The table gives calculated densities of states near the Fermi level for 16 crystals of two elements. The calculations were done in FLEUR MaX-R8.1 at the LDA (VWN) level. For the crystal structures we relied on a previous relaxation done with PBE. The mean atomic mass column is simply worked out from each formula.

| crystal | DOS within 0.2 eV of the Fermi level (states/eV per atom) | mean atomic mass (u) |
|---|---|---|
| TiH (P4_2/mmc) | 0.617 | 24.4 |
| TiN (rock salt) | 0.422 | 30.9 |
| CuO (rock salt) | 0.749 | 39.8 |
| AlNi (CsCl type) | 0.420 | 42.8 |
| ZrN (rock salt) | 0.338 | 52.6 |
| TiCu (P4/nmm) | 0.621 | 55.7 |
| FeCo (CsCl type) | 0.811 | 57.4 |
| Ti3Sn (Cmcm) | 1.011 | 65.6 |
| Mo2N (P6_3/mmc) | 0.825 | 68.6 |
| Nb3Mo (Fm-3m) | 1.083 | 93.7 |
| CoPd3 (Cu3Au type) | 1.723 | 94.5 |
| Pt2Si3 (P-3m1) | 0.433 | 94.9 |
| HfC (rock salt) | 0.147 | 95.3 |
| IrRu4 (P-3m1) | 0.831 | 119.3 |
| NbW (CsCl type) | 0.597 | 138.4 |
| PdBi (NiAs type) | 0.504 | 157.7 |

We looked for a link between the mean atomic mass and the density of states near the Fermi level, but in this table there is no clear one.